For 12 crystals that contain zinc we compute the effective hole masses with PBEsol in GPAW 26.7.0. The table gives the values. The formula fixes the mean atomic mass, so this column is not a calculated result.

```
crystal	structure	mean atomic mass (u)	hole mass (mₑ)
ZnCdCu4Si2Se8	Pm	69.99	0.218
Mg2Zn2Te3S	Pm	74.28	0.298
Zn4Te3Se	I-42m	90.41	0.191
Zn3CdTeSe3	R3m	84.13	0.202
ZnHgS2	P6_3mc	82.52	0.175
MgZnCdO3	P3m1	41.68	0.516
Mg5Zn3TeSeS6	Cm	44.79	0.474
TiZnI6	R-3	109.33	0.337
Zn3Te2Se	C222_1	88.39	0.196
CaZnSe2	P3m1	65.85	0.652
Mg6Zn2Te7Se	Imm2	78.05	0.472
Zn2GaAgS4	Pmn2_1	54.57	0.431
```

Sorting by effective hole mass, we find that the mean atomic mass mostly falls as the effective hole mass rises. A case that does not fit is the comparison of TiZnI6 (effective hole mass 0.337 mₑ, mean atomic mass 109.33 u) with ZnHgS2 (effective hole mass 0.175 mₑ, mean atomic mass 82.52 u), where the larger effective hole mass is accompanied by a higher mean atomic mass. A further exception appears for CaZnSe2 and Mg5Zn3TeSeS6. Although CaZnSe2 has the larger effective hole mass, with 0.652 mₑ against 0.474 mₑ for Mg5Zn3TeSeS6, the calculation gives CaZnSe2 a mean atomic mass of 65.85 u, which is higher than the 44.79 u of Mg5Zn3TeSeS6. CaZnSe2 gives the largest effective hole mass, 0.652 mₑ. At the other end, ZnHgS2 gives 0.175 mₑ.